Collected below are the density of states near the Fermi level, distance to the site's neighbours and change in volume per atom of 6 tantalum-doped crystals that contain silicon, obtained from HSE06 calculations carried out with the unnamed plane-wave code.

```
crystal   crystal structure                      defect  DOS within 0.4 eV of the Fermi level (states/eV per atom)  mean distance to neighbours (Å)  change in volume (%)
BaSi2             CdI2 type  Ta-doped, cell of 27 atoms                                                      0.308                            2.771                 -2.48
ZrNi2Si2             I4/mmm  Ta-doped, cell of 25 atoms                                                      0.388                            2.945                 -1.43
Zr5Si3             P6_3/mcm  Ta-doped, cell of 32 atoms                                                      0.376                            2.765                 -0.93
HfNi2Si2             I4/mmm  Ta-doped, cell of 45 atoms                                                      0.337                            2.939                 -0.66
MoSi2                I4/mmm  Ta-doped, cell of 27 atoms                                                      0.137                            2.624                  0.98
NiSi2              fluorite  Ta-doped, cell of 24 atoms                                                      0.269                            2.510                  4.58
```

The change in volume per atom ranges from -2.48 % for Ta-doped BaSi2 to 4.58 % for Ta-doped NiSi2. A larger distance to the site's neighbours generally goes along with a smaller change in volume per atom in this table. The tendency is not without exceptions. Thus Ta-doped ZrNi2Si2 has a larger distance to the site's neighbours than Ta-doped BaSi2 (2.945 Å against 2.771 Å), yet its change in volume per atom is larger: -1.43 % compared with -2.48 %.